Crystals that contain nitrogen: formation energy, transverse speed of sound and shear modulus

For 8 crystals that contain nitrogen, formation energy, transverse speed of sound and shear modulus were calculated with PET-OMat-S+D3(BJ), using UPET. The results are tabulated below.

| crystal | formation energy (eV/atom) | transverse speed of sound (km/s) | shear modulus (GPa) |
|---|---|---|---|
| SiGe5N8 (I-4) | -0.3363 | 4.47 | 107.48 |
| Ga2B3PN4 (Imm2) | -0.4977 | 5.80 | 160.15 |
| MgGeN2 (R-3m) | -0.5622 | 5.30 | 154.84 |
| Sc2GaIn2N5 (R3m) | -0.7972 | 3.84 | 98.13 |
| AlInBN3 (P2_1) | -0.8063 | 4.87 | 128.88 |
| Mg2SiSnN4 (Pc) | -0.8616 | 3.99 | 68.12 |
| Hf3Si3N8 (Imm2) | -1.2315 | 2.49 | 47.79 |
| La3LuN4 (Pm-3m) | -1.5208 | 3.18 | 79.38 |

SiGe5N8 has the highest formation energy, -0.3363 eV/atom. La3LuN4 has the lowest, -1.5208 eV/atom. In most pairs of crystals, the one with the higher formation energy also has the higher shear modulus. Compare SiGe5N8 and MgGeN2: formation energy is -0.3363 eV/atom and -0.5622 eV/atom, shear modulus is 107.48 GPa and 154.84 GPa. So SiGe5N8 has the higher formation energy but the lower shear modulus.